Density of states near the Fermi level and net spin moment per atom for a set of films that contain cobalt

The density of states near the Fermi level and net spin moment per atom given below were computed for 13 films that contain cobalt at the WC level, with FLEUR MaX-R8.1 used for all runs. The structures used were not relaxed with the present method but had been relaxed earlier with PBEsol.

```
crystal         crystal structure                     film  DOS within 0.2 eV of the Fermi level (states/eV per atom)  net moment per atom (μB)
CoSi(110)               CsCl type                   11.7 Å                                                      0.611                      0.20
FeCoPt2(110)                    –   8 Å, Co at the surface                                                      1.079                      1.42
CoIr2(0001)             CdI2 type                   19.1 Å                                                      1.259                      0.54
FeCo2Ru(110)                    –   8 Å, Ru at the surface                                                      0.982                      1.89
FeCo(010)                  P2_1/m                   11.8 Å                                                      0.962                      2.20
Al2CoAg(110)                    –   8 Å, Al at the surface                                                      0.489                      0.02
Fe2CoNi(100)                 Pmma                    5.3 Å                                                      1.186                      1.99
Fe5Co3Ru2(110)                  –  10 Å, Ru at the surface                                                      1.056                      1.95
Fe4Co(001)                 I4/mmm                    7.0 Å                                                      1.188                      2.51
Co2NiCu(100)               I4/mmm                    6.9 Å                                                      1.328                      1.03
MnFeCo2(110)                    –   8 Å, Mn at the surface                                                      0.810                      2.27
Co2B(101)                  I4/mcm                    6.4 Å                                                      1.222                      0.71
CoCu2(100)                 I4/mmm                    6.1 Å                                                      0.860                      0.55
```

When density of states near the Fermi level is compared with net spin moment per atom, no clear pattern is found for these crystals. The highest density of states near the Fermi level in the table is found for Co2NiCu(100) (1.328 states/eV per atom), and the lowest density of states near the Fermi level for Al2CoAg(110) (0.489 states/eV per atom).